**Formation energy and volume per atom of crystals that contain lanthanum**

For 11 crystals that contain lanthanum, the formation energy and volume per atom were obtained from PBEsol calculations carried out with VASP, and the results are collected in the following table. The column for mean atomic mass follows from the formula of each crystal and does not depend on the calculations.

\begin{tabular}{lrrr}
\hline
crystal & mean atomic mass (u) & formation energy (eV/atom) & volume per atom (Å³) \\
\hline
NaLaPd10 (P6/mmm) & 102.18 & -0.246 & 17.6 \\
LaYSe3 (Pnma) & 92.95 & -1.949 & 27.3 \\
La2AlAs3 (P-6m2) & 88.26 & -0.856 & 25.4 \\
LaCuSi (P6\_3/mmc) & 76.85 & -0.620 & 20.7 \\
La2SnPbO6 (P4/mmm) & 69.97 & -1.917 & 15.1 \\
LaLu4Y3O12 (Pm) & 64.87 & -3.583 & 13.6 \\
LaTaO4 (I-4m2) & 63.98 & -3.196 & 16.0 \\
LaTiSeO2 (P4/mmm) & 59.55 & -2.389 & 15.9 \\
La5AlO9 (P3m1) & 57.70 & -3.239 & 14.9 \\
La2CdSiO6 (P4/mmm) & 51.43 & -2.511 & 12.5 \\
La2MnAlO6 (C2/m) & 45.57 & -3.047 & 11.3 \\
\hline
\end{tabular}

The volume per atom ranges from 11.3 Å³ for La2MnAlO6 to 27.3 Å³ for LaYSe3. A larger volume per atom is usually accompanied by a higher mean atomic mass in this table. An exception is La2AlAs3 compared with NaLaPd10. Its volume per atom is larger: 25.4 Å³ versus 17.6 Å³. Its mean atomic mass is lower: 88.26 u versus 102.18 u. LaTaO4 and La2SnPbO6 also run against the tendency: the volume per atom is larger for LaTaO4, at 16.0 Å³ compared with 15.1 Å³, while the mean atomic mass of LaTaO4, 63.98 u, is lower than that of La2SnPbO6, 69.97 u. A mean volume per atom of 14.2 Å³ is found for the 7 entries that contain oxygen, against 22.8 Å³ for the rest of the table.